### Crystals of space group F-43m: calculated elastic constant C11, maximum zone-centre phonon frequency without LO shift, Debye temperature and elastic constant C12

The table below lists the elastic constant C11, maximum zone-centre phonon frequency without LO shift, Debye temperature and elastic constant C12 of 9 crystals of space group F-43m. All values were calculated with PBEsol in the unnamed plane-wave code.

```
crystal     C11 (GPa)  max. phonon at Γ, no LO shift (cm⁻¹)  elastic Debye temperature (K)  C12 (GPa)
ZrNi4Cu        306.61                                 409.0                         471.89        147
LiAu5          146.70                                 244.7                         189.98        108
TiAlNiCu       209.84                                 312.6                         464.23        143
AlAgRhRu       244.01                                 271.8                         360.72        185
TiNiWMo        299.01                                 255.3                         358.23        199
TiTaRuW        387.27                                 289.9                         332.13        178
TaWMo2         474.28                                 235.8                         380.82        174
MnCoRuSi       359.25                                 307.7                         521.85        204
BaSrTiNbO6     344.40                                 759.3                         591.71        103
```

The maximum zone-centre phonon frequency without LO shift is highest for BaSrTiNbO6 (759.3 cm⁻¹) and lowest for TaWMo2 (235.8 cm⁻¹). Looking down the table, one sees that the Debye temperature mostly follows the maximum zone-centre phonon frequency without LO shift: crystals with a higher maximum zone-centre phonon frequency without LO shift usually have a higher Debye temperature. TiTaRuW is an exception to this trend: its maximum zone-centre phonon frequency without LO shift is higher than that of TaWMo2 (289.9 cm⁻¹ against 235.8 cm⁻¹), yet its Debye temperature is lower (332.13 K against 380.82 K).

The calculations do not establish that every crystal listed can be made, and some of them exist only on paper.